The lattice parameter c, band gap and mean nearest-neighbour distance listed here for 10 crystals of space group R-3 that contain oxygen are calculated values (HSE06, VASP). Mean atomic masses come from the chemical formulas, not from the calculations.

```
crystal	c (Å)	mean atomic mass (u)	band gap (eV)	mean nearest-neighbour distance (Å)
BaBiO3	14.934	79	0.981	2.250
BaSbO3	14.614	61	1.554	2.192
Ba2LaRuO6	14.638	61	2.239	2.154
CdSnO3	15.114	56	2.803	2.086
VAgO3	16.597	41	2.857	1.855
CdSiO3	15.101	38	4.153	1.865
La2MgTiO6	13.419	45	5.023	2.047
La2AlInO6	13.476	52	5.925	2.032
KTaO3	18.004	54	6.116	2.080
La2MgGeO6	13.292	47	6.140	2.013
```

Of all entries, KTaO3 reaches the largest lattice parameter c, 18.004 Å, while La2MgGeO6 has the smallest lattice parameter c, 13.292 Å. Here the lattice parameter c gives no clear indication of the band gap. If the table is split, the 4 crystals that contain lanthanum come to a mean lattice parameter c of 13.706 Å, the rest to 15.727 Å. With almost equal lattice parameters c, 14.934 Å for BaBiO3 and 15.101 Å for CdSiO3, the two crystals still differ clearly in band gap: 0.981 eV against 4.153 eV.